# Results for sheets that contain cadmium: band gap and electron affinity

In this experiment the band gap and electron affinity of 7 sheets that contain cadmium were computed with LDA, and GPAW was used for all runs. The table collects the results. Structural relaxation was not part of these runs. It had been done before, with PBEsol.

| crystal | band gap (eV) | electron affinity (eV) |
|---|---|---|
| MgCdICl3 | 3.4 | 3.701 |
| CdGeBr6 | 1.4 | 5.417 |
| MgCdCl4 | 4.2 | 3.976 |
| CdGeI6 | 0.3 | 5.644 |
| MgCdI3Cl | 2.2 | 4.097 |
| CdGeCl6 | 2.5 | 5.100 |
| MgCdI4 | 2.4 | 3.997 |

Crystals with a larger band gap tend to have a smaller electron affinity. The tendency does not hold for MgCdCl4 compared with MgCdICl3. With 4.2 eV its band gap is larger than the 3.4 eV of MgCdICl3, while its electron affinity of 3.976 eV is larger than 3.701 eV. The 3 crystals that contain germanium have a mean electron affinity of 5.387 eV, the others one of 3.943 eV.